Results for crystals of the Cu3Au type: net spin moment per atom, Fermi velocity and degree of spin polarisation near the Fermi level

The following table contains calculated values of the net spin moment per atom, Fermi velocity and degree of spin polarisation near the Fermi level for 9 crystals of the Cu3Au type. The calculations were performed in SIESTA 5.4.2 with LDA. The calculations were performed on structures that had been relaxed beforehand with PBE. The mean atomic mass listed in the table is obtained from the formula and not from the calculations.

| crystal | mean atomic mass (u) | net moment per atom (μB) | mean Fermi velocity (×10⁵ m/s) | degree of spin polarisation (%) |
|---|---|---|---|---|
| FeNi3 | 57.98 | 1.18 | 2.83 | 59 |
| VAg3 | 93.64 | 0.86 | 3.31 | 38 |
| VPd3 | 92.55 | 0.32 | 2.21 | 89 |
| NiPt3 | 160.98 | 0.32 | 2.83 | 44 |
| VPt3 | 159.05 | 0.31 | 2.55 | 74 |
| FeCo3 | 58.16 | 1.78 | 2.96 | 55 |
| Ni3Pt | 92.79 | 0.55 | 2.18 | 64 |
| FePt3 | 160.27 | 1.04 | 2.95 | 37 |
| FePd3 | 93.78 | 1.05 | 2.93 | 46 |

In general, crystals with a higher Fermi velocity have a lower degree of spin polarisation near the Fermi level, although the relation is not strict. The tendency is not followed by FeCo3 and NiPt3. Here FeCo3 has the higher Fermi velocity, 2.96 ×10⁵ m/s compared with 2.83 ×10⁵ m/s, while its degree of spin polarisation near the Fermi level of 55 % is higher than the value of 44 % for NiPt3. Despite closely similar values of Fermi velocity (2.21 ×10⁵ m/s for VPd3, 2.18 ×10⁵ m/s for Ni3Pt), the degree of spin polarisation near the Fermi level is 89 % for VPd3 and 64 % for Ni3Pt.